The table below lists the elastic constant C33, elastic constant C11 and minimum optical phonon frequency of 12 crystals of two elements, calculated with MACE-MPA-0 in MACE 0.3.16.

```
crystal  structure  C33 (GPa)  C11 (GPa)  min. optical phonon at Γ (cm⁻¹)
Ti3W4         I4mm      271.8        260                               12
TaNb        P4/nmm      240.0        233                               31
Ta3Te4      P6_3/m      125.1         81                               40
AuSn     NiAs type      112.5         91                               46
Si5Sn3         R3m      124.5        107                               47
ReW3      P4_2/mmc      610.9        488                               51
Si5Pb         P3m1      127.9        109                               56
MnFe7        P-6m2      407.7        373                               58
TiO2        P3_221       58.4         57                               75
PtS       P4_2/mmc      280.6        161                               90
SiGe         P-6m2      175.1        146                               93
ThAl2       P6/mmm       87.3        202                              143
```

The elastic constant C11 ranges from 57 GPa for TiO2 to 488 GPa for ReW3. The elastic constant C11 and the elastic constant C33 tend to rise together: a higher elastic constant C11 usually comes with a higher elastic constant C33. For ThAl2 (elastic constant C11 202 GPa, elastic constant C33 87.3 GPa) and Ta3Te4 (elastic constant C11 81 GPa, elastic constant C33 125.1 GPa), the tendency fails: the higher elastic constant C11 belongs to ThAl2, yet its elastic constant C33 is lower. TaNb and PtS form a further exception. The elastic constant C11 of TaNb is higher (233 GPa versus 161 GPa), while its elastic constant C33 (240.0 GPa) is lower than that of PtS (280.6 GPa).